## Point defects in crystals that contain tellurium: calculated distance to the site's neighbours, maximum gap near the Fermi level and change in volume per atom

We calculated the distance to the site's neighbours, maximum gap near the Fermi level and change in volume per atom of 15 point defects in crystals that contain tellurium with rev-vdW-DF2 in VASP, and the table collects the results.

```
crystal      crystal structure                      defect  mean distance to neighbours (Å)  max. gap near the Fermi level (eV)  change in volume (%)
Ge2Sb2Te5                P-3m1                        5% I                            3.150                               0.219                   0.4
WMoTe2S2                 P-6m2  As-doped, cell of 24 atoms                            2.576                               0.243                  -0.3
W2TeSe2S                  P3m1                     12.5% P                            2.392                               0.256                  -1.0
GeBi2Sb2Te7               P3m1                     4.76% P                            2.996                               0.276                  -2.5
GeBi3SbTe7                P3m1   I-doped, cell of 36 atoms                            3.260                               0.312                   1.0
GeSb2Te3Se                  Pm   I-doped, cell of 28 atoms                            3.044                               0.335                   2.5
MoTeSe                    P3m1                    8.33% Nb                            2.603                               0.352                   0.1
Mo2TeSe2S                 P3m1                    12.5% Cl                            2.543                               0.377                  -0.3
Ga2TeSe                 P6_3mc   S-doped, cell of 32 atoms                            2.434                               0.390                  -0.8
WMoTe2Se2                P-6m2   V-doped, cell of 24 atoms                            2.524                               0.407                  -1.0
W2Te3Se                   P3m1  Bi-doped, cell of 24 atoms                            2.875                               0.489                   0.1
W2TeSeS2                  P3m1  Mo-doped, cell of 24 atoms                            2.570                               0.522                  -0.1
MoTe2                 P6_3/mmc                     6.25% I                            2.772                               0.588                  -0.3
W3MoTe8                   Imm2                    6.25% Bi                            2.879                               0.608                   0.0
W2TeSe3                   P3m1                    8.33% Cl                            2.507                               0.728                  -1.1
```

The largest distance to the site's neighbours belongs to I-doped GeBi3SbTe7, at 3.260 Å. The smallest belongs to W2TeSe2S with 12.5% P, at 2.392 Å. Crystals with a larger change in volume per atom mostly have a larger distance to the site's neighbours as well. The tendency does not hold for Mo2TeSe2S with 12.5% Cl and GeBi2Sb2Te7 with 4.76% P. Although Mo2TeSe2S with 12.5% Cl has the larger change in volume per atom, -0.3 % compared with -2.5 %, its distance to the site's neighbours of 2.543 Å is smaller than the 2.996 Å of GeBi2Sb2Te7 with 4.76% P. The 4 crystals that contain germanium have a mean distance to the site's neighbours of 3.112 Å, the others one of 2.607 Å.